# Crystals of space group P4/mmm: shear modulus, mean nearest-neighbour distance, transverse speed of sound and elastic constant C44

Below are 8 crystals of space group P4/mmm. For each one the shear modulus, mean nearest-neighbour distance, transverse speed of sound and elastic constant C44 were calculated with r2SCAN+rVV10, using the unnamed plane-wave code.

| crystal | shear modulus (GPa) | mean nearest-neighbour distance (Å) | transverse speed of sound (km/s) | C44 (GPa) |
|---|---|---|---|---|
| MgHfAl2O6 | 133 | 1.9437 | 4.6 | 113 |
| CaHfAl2O6 | 152 | 1.9581 | 4.9 | 155 |
| SrHfAl2O6 | 151 | 1.9700 | 4.7 | 162 |
| HfAl2SnO6 | 135 | 1.9732 | 4.3 | 145 |
| HfAl2PbO6 | 138 | 1.9773 | 3.9 | 151 |
| ScPb2SbO6 | 92 | 2.1512 | 3.3 | 87 |
| CaPd5Se | 42 | 2.6256 | 2.1 | 45 |
| BaMg4Si3 | 48 | 2.7653 | 4.1 | 52 |

The shear modulus ranges from 42 GPa for CaPd5Se to 152 GPa for CaHfAl2O6. Sort the crystals by shear modulus. The elastic constant C44 then mostly grows as well. So a higher shear modulus tends to mean a higher elastic constant C44. The trend has exceptions. One is CaHfAl2O6. Its shear modulus is 152 GPa, above the 151 GPa of SrHfAl2O6. But its elastic constant C44, 155 GPa, is lower than the 162 GPa of SrHfAl2O6.